## Films with (001) faces: net spin moment per atom and work function

Below are net spin moment per atom and work function of 11 films with (001) faces. All values were calculated with LDA in SIESTA. Relaxation of the structures was done earlier, with PBEsol.

| crystal | crystal structure | film | net moment per atom (μB) | work function (eV) |
|---|---|---|---|---|
| VO2(001) | rutile | 7.0 Å | 0.2 | 4.83 |
| NiPd(001) | C2/m | 13.0 Å | 0.5 | 5.24 |
| CoO(001) | – | 12 Å, Co at the surface | 1.4 | 4.88 |
| SrCaVO4(001) | – | 13 Å, Ca at the surface | 0.1 | 2.46 |
| Co3Se4(001) | C2/m | 5.3 Å | 0.1 | 5.09 |
| Fe2MoB4(001) | Immm | 12.5 Å | 0.3 | 4.77 |
| MnSe2(001) | Pa-3 | 8.7 Å | 0.7 | 4.93 |
| FeB(001) | Pnma | 7.9 Å | 0.8 | 4.93 |
| CoRh(001) | C2/m | 15.8 Å | 1.0 | 4.95 |
| Co2NiCu2(001) | Immm | 6.2 Å | 0.8 | 4.14 |
| FeCo2Pd2(001) | C2/m | 10.4 Å | 1.4 | 4.80 |

The work function of NiPd(001), 5.24 eV, is the largest in the table. That of SrCaVO4(001), 2.46 eV, is the smallest. Sorting by work function gives no clear trend in net spin moment per atom. Work function is almost the same for CoO(001) and FeB(001), 4.88 eV and 4.93 eV, while net spin moment per atom differs clearly: 1.4 μB against 0.8 μB. Work function averages 4.06 eV over the 3 crystals that contain oxygen and 4.86 eV over the remaining ones.